The table lists the volume per atom, formation energy, maximum zone-centre phonon frequency without LO shift and minimum optical phonon frequency of 7 crystals of space group P31c, all calculated with MACE-MPA-0 in MACE 0.3.16.

```
crystal	volume per atom (Å³)	formation energy (eV/atom)	max. phonon at Γ, no LO shift (cm⁻¹)	min. optical phonon at Γ (cm⁻¹)
Ge3N4	12.8	-0.113	797	114.03
KAlGeO4	16.1	-2.428	966	-56.41
Sn3N4	17.3	0.244	698	63.61
KAlSnO4	18.5	-2.246	902	-86.91
Ge3P4	22.2	0.124	359	45.66
Ge3As4	25.3	0.107	256	27.63
Ge3Sb4	31.5	0.200	196	20.26
```

On the whole, the volume per atom falls as the maximum zone-centre phonon frequency without LO shift rises: where the maximum zone-centre phonon frequency without LO shift is higher, the volume per atom is mostly smaller. Compare KAlGeO4 with Ge3N4: the maximum zone-centre phonon frequency without LO shift of KAlGeO4, 966 cm⁻¹, exceeds that of Ge3N4, 797 cm⁻¹, yet the volume per atom of KAlGeO4, 16.1 Å³, is larger than the 12.8 Å³ of Ge3N4. The volume per atom ranges from 12.8 Å³ for Ge3N4 to 31.5 Å³ for Ge3Sb4. In the phonon table, a negative frequency stands for an imaginary mode, and such a mode shows that the structure is not stable in this form.